Using PET-MAD-S 1.6 in UPET 0.3.1, we obtain the mean nearest-neighbour distance, density and formation energy of 13 crystals that contain zinc. The table below lists the results.

```
crystal        structure  mean nearest-neighbour distance (Å)  density (g/cm³)  formation energy (eV/atom)
ZnSn2Pb3Te6         P4mm                                 3.05              7.2                       −0.36
ZnHg2TeSe2          Immm                                 2.80              8.8                       −0.18
Zn2Al3              Immm                                 2.79              4.5                        0.04
TiTaZnPt            P4mm                                 2.74             12.7                       −0.34
ScZn2Te3H          P-6m2                                 2.67              6.4                       −0.55
Zn2Hg3Te4Se         Imm2                                 2.66              7.0                       −0.37
Mg4ZnS5             C2/m                                 2.58              3.1                       −1.50
Zn2Cd2HgSe5         P3m1                                 2.55              6.0                       −0.68
Zn2SeS            P4/nmm                                 2.51              5.7                       −0.62
Mg3Zn5CdSe9         P31m                                 2.49              4.6                       −1.05
ZnHgTeS              R3m                                 2.47              6.5                       −0.46
Zn4AlGaAg2Se8       Amm2                                 2.45              5.3                       −0.75
Zn4HgS5              R3m                                 2.35              5.0                       −0.84
```

ZnSn2Pb3Te6 has the largest mean nearest-neighbour distance in the table, 3.05 Å, and Zn4HgS5 has the smallest, 2.35 Å. In most cases, a crystal with a higher formation energy also has a larger mean nearest-neighbour distance.

Compared with Mg4ZnS5, ZnHgTeS has a higher formation energy, −0.46 eV/atom against −1.50 eV/atom, but a mean nearest-neighbour distance that is smaller, 2.47 Å against 2.58 Å. Zn2Al3 and ZnSn2Pb3Te6 form a further exception: Zn2Al3 has the higher formation energy (0.04 eV/atom against −0.36 eV/atom), yet its mean nearest-neighbour distance of 2.79 Å is smaller than the 3.05 Å of ZnSn2Pb3Te6.